Substitution energy, change in volume per atom and distance to the site's neighbours of phosphorus-doped crystals

Here are 14 phosphorus-doped crystals with their substitution energy, change in volume per atom and distance to the site's neighbours. The values come from PBEsol calculations run in VASP.

```
crystal,crystal structure,defect,substitution energy (eV),change in volume (%),mean distance to neighbours (Å)
Si9Ge,Imm2,"P-doped, cell of 30 atoms",0.228,-0.915,2.33
TiN,rock salt,"P-doped, cell of 32 atoms",4.311,3.884,2.28
TaWCN,Pmm2,"P-doped, cell of 32 atoms",1.145,2.524,2.32
Si7Ge,P-42m,"P-doped, −2.25% biaxial strain in the (001) plane, cell of 32 atoms",-0.077,-0.349,2.32
BeSe,zinc blende,"P-doped, cell of 54 atoms",2.290,-0.479,2.13
Si5Ge3,P3m1,"P-doped, cell of 32 atoms",0.266,-0.779,2.37
Si5Sn3,P3m1,"P-doped, cell of 32 atoms",-0.143,-0.430,2.51
ZrSiS,Cmme,"P-doped, +1.6% biaxial strain in the (110) plane, cell of 24 atoms",1.041,0.122,2.69
C,diamond,"P-doped, cell of 32 atoms",5.966,4.644,1.72
Cu4SbAs,P4mm,"P-doped, cell of 24 atoms",0.081,-0.826,2.56
ZnCdO2,P3m1,"P-doped, cell of 32 atoms",4.131,3.253,2.27
Si3GeC2,Cm,"P-doped, cell of 24 atoms",1.264,-0.289,1.86
MgCdS2,P4/mmm,"P-doped, cell of 32 atoms",2.606,0.071,2.63
NbSi3C4,P3m1,"P-doped, cell of 32 atoms",0.853,-0.622,1.82
```

The substitution energy runs from −0.143 eV for P-doped Si5Sn3 up to 5.966 eV for P-doped C. As a rule, though with exceptions, the substitution energy is higher where the change in volume per atom is larger. This does not hold for P-doped Si7Ge and P-doped Si5Ge3, though: the change in volume per atom of P-doped Si7Ge is larger (−0.349 % compared with −0.779 %), yet its substitution energy is lower than that of P-doped Si5Ge3 (−0.077 eV compared with 0.266 eV). The same thing happens with P-doped Si5Sn3 and P-doped Si9Ge. With −0.430 %, P-doped Si5Sn3 has the larger change in volume per atom (against −0.915 % for P-doped Si9Ge), but its substitution energy is lower: −0.143 eV against 0.228 eV. The 7 crystals that contain silicon have a mean substitution energy of 0.490 eV, the others one of 2.933 eV. The defects are neutral, and their energies refer to atoms exchanged with the pure elements.